I calculated the formation energy, density and volume per atom of 12 crystals that contain zirconium with MACE-MPA-0, using MACE, and collected the results in the following table.

| crystal | formation energy (eV/atom) | density (g/cm³) | volume per atom (Å³) |
|---|---|---|---|
| Zr2AlRu3 (P-3m1) | -0.6872 | 8.748 | 16.2 |
| ZrHfTi2N4 (Cmme) | -1.7454 | 8.048 | 10.9 |
| Zr3TiPd4Sn4 (P-43m) | -0.7093 | 7.946 | 21.3 |
| CaLu2ZrCu4 (R-3m) | -0.1601 | 7.724 | 19.8 |
| ZrCd (P4/nmm) | -0.1250 | 7.572 | 22.3 |
| Zr3Hf2Se10 (I4/mmm) | -1.0208 | 6.647 | 23.7 |
| Ba3ZrNb2O9 (P4/mmm) | -3.0578 | 6.280 | 14.7 |
| Nd2Zr2O7 (Fd-3m) | -3.5724 | 6.159 | 14.3 |
| Sr4ZrHfTi2O12 (I4/mmm) | -3.3505 | 5.646 | 13.4 |
| ZrZn4As2P2 (P4/mmm) | -0.2803 | 5.145 | 20.2 |
| Ca2ZrTiO6 (Amm2) | -3.2704 | 3.636 | 14.4 |
| Zr2SiGeS8 (Pmmm) | -0.7160 | 3.480 | 21.5 |

Crystals with a higher formation energy tended to have a larger volume per atom as well. An exception to this was CaLu2ZrCu4: its formation energy (-0.1601 eV/atom) was higher than that of Zr3Hf2Se10 (-1.0208 eV/atom), but its volume per atom (19.8 Å³) was smaller than that of Zr3Hf2Se10 (23.7 Å³).

The mean formation energy was -3.3128 eV/atom for the 4 crystals that contain oxygen and -0.6805 eV/atom for the remaining ones. The highest formation energy in the table was found for ZrCd, at -0.1250 eV/atom, while the lowest formation energy was that of Nd2Zr2O7, at -3.5724 eV/atom.